**Volume per atom, density of states near the Fermi level and maximum zone-centre phonon frequency without LO shift of crystals of two elements**

Below are volume per atom, density of states near the Fermi level and maximum zone-centre phonon frequency without LO shift of 14 crystals of two elements, calculated with r2SCAN using the unnamed plane-wave code.

```
crystal   structure  volume per atom (Å³)  DOS within 0.2 eV of the Fermi level (states/eV per atom)  max. phonon at Γ, no LO shift (cm⁻¹)
MgCd      CsCl type                 20.91                                                       0.31                                   186
WMo            Cmme                 15.78                                                       0.49                                   257
NbSi2          Fddd                 14.67                                                       0.27                                   416
NbW2         I4/mmm                 16.51                                                       0.38                                   252
ThSn      CsCl type                 29.20                                                       1.62                                   102
YC2          I4/mmm                 13.93                                                       0.24                                  1680
HgO             R3m                 17.31                                                       0.07                                   287
LiIn3    Cu3Au type                 22.95                                                       0.39                                   217
TaS       NiAs type                 15.29                                                       0.57                                   376
CdAu      CsCl type                 18.84                                                       0.23                                   113
LiPd        WC type                 13.72                                                       0.28                                   396
VO2        P4_2/mnm                  9.72                                                       0.45                                   646
CoSi2      fluorite                 12.51                                                       0.32                                   348
Hf2Ag        I4/mmm                 20.46                                                       0.36                                   160
```

As a rule, the entries with a larger volume per atom are those with a lower maximum zone-centre phonon frequency without LO shift. The trend does not hold for NbSi2 and CoSi2. Although the volume per atom of NbSi2 is larger (14.67 Å³ versus 12.51 Å³), its maximum zone-centre phonon frequency without LO shift is higher (416 cm⁻¹ versus 348 cm⁻¹). The tendency also fails for LiIn3 and CdAu. Although LiIn3 has the larger volume per atom of the two (22.95 Å³ versus 18.84 Å³), its maximum zone-centre phonon frequency without LO shift is higher: 217 cm⁻¹ against 113 cm⁻¹.